# Band gap and ionisation energy calculated for films with (11-20) faces

The following table contains band gap and ionisation energy for 12 films with (11-20) faces. The values were calculated with SIESTA 5.4.2 at the WC level. The calculations were performed on structures previously relaxed at the PBEsol level.

```
crystal            crystal structure              film  band gap (eV)  ionisation energy (eV)
AlCuO2(11-20)               P6_3/mmc             5.7 Å            1.7                    5.02
Y2CoAgSb2(11-20)                 R3m             9.1 Å            0.2                    3.35
CdHgTeS(11-20)                  P3m1             6.5 Å            1.7                    5.37
ZnCd2Te2Se(11-20)               P3m1             6.6 Å            1.7                    5.30
Al2SbP(11-20)                   P3m1             8.2 Å            1.2                    5.00
GaN(11-20)                  wurtzite            14.3 Å            1.9                    5.86
Si(11-20)                   P6_3/mmc   9.6 Å, H-capped            1.3                    4.75
Si3Sn(11-20)                     R3m   6.0 Å, H-capped            1.4                    4.75
SiGe2Sn(11-20)                   R3m   4.1 Å, H-capped            2.0                    4.93
MgCdSeS(11-20)                   R3m             6.2 Å            2.4                    5.99
ZnBe3Se2S2(11-20)                R3m             5.4 Å            1.7                    6.12
Ge(11-20)                   P6_3/mmc  12.0 Å, H-capped            1.0                    4.27
```

- The highest ionisation energy in the table is found for ZnBe3Se2S2(11-20) (6.12 eV), the lowest for Y2CoAgSb2(11-20) (3.35 eV).
- The ionisation energy is mostly higher where the band gap is larger.
- This tendency is not followed by SiGe2Sn(11-20) and CdHgTeS(11-20). Although SiGe2Sn(11-20) has the larger band gap (2.0 eV against 1.7 eV), its ionisation energy is lower (4.93 eV against 5.37 eV).
- A further exception is given by GaN(11-20) and ZnBe3Se2S2(11-20). The band gap of GaN(11-20) (1.9 eV) is larger than that of ZnBe3Se2S2(11-20) (1.7 eV), yet the ionisation energy of GaN(11-20) (5.86 eV) is lower than that of ZnBe3Se2S2(11-20) (6.12 eV).